### Work function and density of states near the Fermi level for a set of films with (11-20) faces

Given below are work function and density of states near the Fermi level of 10 films with (11-20) faces, as calculated with r2SCAN using VASP. A separate PBE relaxation preceded these calculations.

```
crystal,crystal structure,film,work function (eV),DOS within 0.2 eV of the Fermi level (states/eV per atom)
Be(11-20),hcp,10.2 Å,3.995,0.08
Li2F(11-20),CdI2 type,4.3 Å,2.628,0.22
ScAuGe(11-20),P6_3mc,4.4 Å,4.293,0.31
NbMoCN(11-20),P3m1,5.9 Å,3.688,0.37
NaSn2As2(11-20),R-3m,4.1 Å,4.356,0.42
GaCuTe2(11-20),R-3m,8.1 Å,4.923,0.42
Ti2GaAs3(11-20),P-6m2,7.2 Å,4.868,0.44
NiTe2(11-20),CdI2 type,7.7 Å,4.766,0.61
TaAl(11-20),WC type,5.9 Å,3.815,0.64
Mo2N(11-20),R-3m,4.4 Å,3.925,0.71
```

Mo2N(11-20) has the highest density of states near the Fermi level in the table, at 0.71 states/eV per atom. Be(11-20) has the lowest, at 0.08 states/eV per atom. The density of states near the Fermi level and the work function vary independently of each other in this set, as far as can be seen.